# Results for crystals of four elements: volume per atom and density of states near the Fermi level

The values below were calculated, not measured. They cover volume per atom and density of states near the Fermi level for 11 crystals of four elements and were obtained with PBE+D3(BJ) in VASP. The mean atomic mass was not calculated but followed from the formula. Calculations of this kind do not show whether all of these crystals can be made, and some of them exist only on paper.

| crystal | structure | volume per atom (Å³) | DOS within 0.2 eV of the Fermi level (states/eV per atom) | mean atomic mass (u) |
|---|---|---|---|---|
| PtMoTe2Se2 | P3m1 | 22.25 | 0.47 | 117.4 |
| In2W2GeP | Amm2 | 18.98 | 0.49 | 116.8 |
| ZrPtSe3S | P3m1 | 21.84 | 0.16 | 92.5 |
| YPTe2Se2 | P-6m2 | 26.15 | 0.43 | 88.8 |
| GaCuTeSe | P3m1 | 24.10 | 0.54 | 85.0 |
| NbWSeS3 | Cm | 18.40 | 0.45 | 75.3 |
| Cu2PbP2Cl2 | Fmm2 | 22.04 | 0.43 | 66.7 |
| InBSbN | R3m | 17.27 | 0.14 | 65.3 |
| VInSe2S2 | P-6m2 | 20.04 | 0.64 | 64.6 |
| InCuNF | R3m | 12.98 | 0.23 | 52.8 |
| Ga2B3PN4 | R3m | 9.13 | 0.15 | 25.9 |

- In volume per atom, the table spanned 9.13 Å³ (Ga2B3PN4) to 26.15 Å³ (YPTe2Se2).
- A tendency showed between volume per atom and mean atomic mass: the two mostly rose together.
- Against this tendency, GaCuTeSe had a larger volume per atom than In2W2GeP (24.10 Å³ and 18.98 Å³) but a lower mean atomic mass (85.0 u and 116.8 u).
- Averaged over the 3 crystals that contain nitrogen, the volume per atom was 13.13 Å³. For the rest it was 21.73 Å³.
- Although PtMoTe2Se2 and Cu2PbP2Cl2 were close in volume per atom (22.25 Å³, 22.04 Å³), their mean atomic mass was not: 117.4 u for PtMoTe2Se2, 66.7 u for Cu2PbP2Cl2.